## Density of states at the Fermi level and elastic constant C12 across a set of crystals that contain nickel

We have now calculated the density of states at the Fermi level and elastic constant C12 for 6 crystals that contain nickel, using r2SCAN in the unnamed plane-wave code, and the results are collected in the table. Unlike the other columns, the mean atomic mass comes straight from the formula rather than from the calculations.

```
crystal,DOS at the Fermi level (states/eV per atom),mean atomic mass (u),C12 (GPa)
NbNiMo2 (Heusler),1.594,86,208.2
Ni2AgSn (Heusler),0.528,86,144.6
Ni2AuSn (Heusler),0.496,108,161.9
NiCu6Pt (Fm-3m),0.459,79,164.2
ZnNiSn2 (P-3m1),0.371,90,67.2
NiSi2 (fluorite),0.268,38,141.8
```

The elastic constant C12 is highest for NbNiMo2 and lowest for ZnNiSn2, with values of 208.2 GPa and 67.2 GPa. Where the density of states at the Fermi level is higher, the elastic constant C12 is usually higher too. The trend does not hold for Ni2AgSn compared with NiCu6Pt. With 0.528 states/eV per atom against 0.459 states/eV per atom, Ni2AgSn has the higher density of states at the Fermi level, but its elastic constant C12 of 144.6 GPa is lower than that of NiCu6Pt, which is 164.2 GPa.